### Values of volume per atom, minimum optical phonon frequency, lattice parameter c and shear modulus for crystals of space group P2

Calculations with PBE+D3(BJ) in the unnamed code yield the volume per atom, minimum optical phonon frequency, lattice parameter c and shear modulus of the 6 crystals of space group P2 in the table.

| crystal | volume per atom (Å³) | min. optical phonon at Γ (cm⁻¹) | c (Å) | shear modulus (GPa) |
|---|---|---|---|---|
| ZrHfI8 | 39.8 | 26 | 7.1637 | 7.11 |
| ZrHfCl8 | 27.7 | 40 | 6.3430 | 6.15 |
| HfTiCl8 | 26.4 | 42 | 6.2304 | 6.47 |
| ScTaCl8 | 26.6 | 42 | 6.2465 | 6.06 |
| ScVCl8 | 24.9 | 39 | 6.0856 | 5.28 |
| ScNbCl8 | 26.5 | 43 | 6.2311 | 5.92 |

No crystal in the table exceeds the volume per atom of ZrHfI8 (39.8 Å³), and none falls below that of ScVCl8 (24.9 Å³). Sorting the crystals by lattice parameter c or by volume per atom gives the same order throughout. Averaged over the 3 crystals that contain scandium, the volume per atom is 26.0 Å³, against 31.3 Å³ for the rest. The volume per atom increases at each step of the series ScVCl8 24.9 Å³, ScNbCl8 26.5 Å³, ScTaCl8 26.6 Å³, where a single element moves down its group.